Calculated surface energy and density of states near the Fermi level for films with (001) faces that contain ruthenium

Here we report the surface energy and density of states near the Fermi level for 13 films with (001) faces that contain ruthenium, all calculated with PBEsol using VASP 6.6.1.

| crystal | crystal structure | film | surface energy (J/m²) | DOS within 0.2 eV of the Fermi level (states/eV per atom) |
|---|---|---|---|---|
| Co2Ru(001) | C2/m | 11.4 Å | 3.8 | 1.308 |
| Ni2CuRu2(001) | C2/m | 10.8 Å | 3.5 | 1.488 |
| Ru(001) | fcc | 15.1 Å | 3.5 | 1.310 |
| RhRu2(001) | Cmcm | 4.3 Å | 2.8 | 1.441 |
| Ru2Si(001) | Pnma | 7.4 Å | 2.7 | 0.970 |
| TiRu2(001) | I4_1/amd | 17.6 Å | 2.7 | 1.240 |
| CoRuSi2(001) | P2_1 | 9.1 Å | 2.1 | 0.472 |
| RuO2(001) | rutile | 15.5 Å | 2.0 | 0.495 |
| NiRuGe2(001) | P2_1/m | 12.6 Å | 1.8 | 0.403 |
| Ga4Ru3(001) | C2/m | 4.8 Å | 1.6 | 1.213 |
| TiRuO4(001) | P2_1/c | 7.3 Å | 1.4 | 0.539 |
| Y5Ru2(001) | C2/c | 7.1 Å | 1.4 | 0.836 |
| SrRuO3(001) | Pnma | 5.5 Å | 1.1 | 0.848 |

At 1.488 states/eV per atom, the density of states near the Fermi level of Ni2CuRu2(001) is the highest in the table. NiRuGe2(001) sits at the other end with 0.403 states/eV per atom. The data show a tendency for the density of states near the Fermi level to follow the surface energy, so crystals with a higher surface energy mostly show a higher density of states near the Fermi level. CoRuSi2(001) breaks the pattern relative to SrRuO3(001). Its surface energy is higher (2.1 J/m² against 1.1 J/m²), while its density of states near the Fermi level is lower (0.472 states/eV per atom against 0.848 states/eV per atom). The 3 crystals that contain oxygen have a mean density of states near the Fermi level of 0.627 states/eV per atom. The others average 1.068 states/eV per atom.